# A look at the formation energy, minimum optical phonon frequency, maximum zone-centre phonon frequency without LO shift and density of crystals that contain tellurium

Here are 7 crystals that contain tellurium, each with its formation energy, minimum optical phonon frequency, maximum zone-centre phonon frequency without LO shift and density. None of these numbers is measured. They come from PET-OMat-S calculations that I ran in UPET.

| crystal | structure | formation energy (eV/atom) | min. optical phonon at Γ (cm⁻¹) | max. phonon at Γ, no LO shift (cm⁻¹) | density (g/cm³) |
|---|---|---|---|---|---|
| LiGaTeS | Aem2 | −0.770 | 40.25 | 362 | 3.85 |
| InAuTe2 | P3m1 | −0.222 | 21.49 | 159 | 6.75 |
| Mg2Cd2TeS3 | P3m1 | −0.916 | 30.90 | 337 | 3.83 |
| Zn2Cd2TeSe3 | Fmm2 | −0.597 | 49.91 | 187 | 5.32 |
| GeSnTe2 | P4/mmm | −0.160 | −102.60 | 88 | 6.17 |
| In2Sb2Te4SeS | Imm2 | −0.125 | −60.86 | 176 | 6.17 |
| Cd3Pb2TeSe4 | Cm | −0.480 | 19.38 | 171 | 5.70 |

The formation energy and the minimum optical phonon frequency largely move against each other: the higher the one, the lower the other, as a rule. The tendency does not hold for Zn2Cd2TeSe3 compared with Mg2Cd2TeS3. Although the formation energy of Zn2Cd2TeSe3 is higher (−0.597 eV/atom against −0.916 eV/atom), its minimum optical phonon frequency, 49.91 cm⁻¹, is higher than the 30.90 cm⁻¹ of Mg2Cd2TeS3. The negative numbers among these phonon frequencies stand for imaginary ones. Their presence means this form of the structure is not stable.